For 15 crystals that contain nickel I calculated the Fermi velocity and degree of spin polarisation near the Fermi level with r2SCAN, using GPAW 26.7.0. The results are in the table. The geometries came from an earlier relaxation with PBE. Unlike the other columns, the mean atomic mass came from the formula alone.

| crystal | structure | mean Fermi velocity (×10⁵ m/s) | mean atomic mass (u) | degree of spin polarisation (%) |
|---|---|---|---|---|
| NiPt | P4/mmm | 3.95 | 126.9 | 65 |
| AlFeNiRu | F-43m | 3.15 | 60.6 | 38 |
| Fe2CoNi | P4/mmm | 3.24 | 57.3 | 71 |
| NiPd | WC type | 2.29 | 82.6 | 82 |
| MnInNi2 | Heusler | 4.30 | 71.8 | 52 |
| MnCoNiPd | Pmm2 | 4.45 | 69.7 | 47 |
| FeNi | R-3m | 3.69 | 57.3 | 70 |
| Ni3Pt | Cu3Au type | 2.96 | 92.8 | 75 |
| NiPt | WC type | 2.92 | 126.9 | 72 |
| NiCuPt2 | P-6m2 | 3.84 | 128.1 | 55 |
| NiPt3 | Cu3Au type | 3.17 | 161.0 | 46 |
| AlFeNiPt | F-43m | 3.50 | 84.2 | 53 |
| AlNi3 | Cu3Au type | 3.16 | 50.8 | 62 |
| NiPd | NiAs type | 2.62 | 82.6 | 80 |
| Ni3Pd | P-6m2 | 2.15 | 70.6 | 82 |

There was a general tendency for a higher degree of spin polarisation near the Fermi level to go with a lower Fermi velocity. NiPt (P4/mmm) and AlFeNiRu did not fit this. The degree of spin polarisation near the Fermi level of NiPt (P4/mmm) was higher (65 % against 38 %), but its Fermi velocity was higher, 3.95 ×10⁵ m/s against 3.15 ×10⁵ m/s. Another exception was NiCuPt2. Its degree of spin polarisation near the Fermi level of 55 % was higher than the 46 % of NiPt3, but its Fermi velocity, 3.84 ×10⁵ m/s, was higher than the 3.17 ×10⁵ m/s of NiPt3.